### A computational survey of density of states near the Fermi level and work function in films that contain aluminium

The table below summarises the density of states near the Fermi level and work function of 8 films that contain aluminium. All values were obtained from PBEsol calculations performed in CP2K. All structures had been optimised with r2SCAN before the present calculations.

```
crystal	crystal structure	film	DOS within 0.2 eV of the Fermi level (states/eV per atom)	work function (eV)
Ti3Al2Ga(100)	C2/m	8.4 Å	1.2	3.865
Ti4Al5Ag(110)	P4/mmm	8.0 Å	0.9	4.337
TiAl2CoNi2(010)	Amm2	4.0 Å	0.8	4.498
Al2Cu(101)	I4/mcm	3.8 Å	0.5	4.570
V3Al2WC2(11-20)	P3m1	4.4 Å	0.5	4.139
NbAl5Ni2(100)	I4/mmm	5.9 Å	0.5	4.445
Al3NiPt(11-20)	P3m1	8.2 Å	0.4	4.738
NaAlGe(100)	P4/nmm	12.4 Å	0.1	3.450
```

No clear relationship between the work function and the density of states near the Fermi level emerges from this table. Among the 3 crystals that contain titanium, the mean density of states near the Fermi level is 1.0 states/eV per atom. The remaining crystals have a mean of 0.4 states/eV per atom.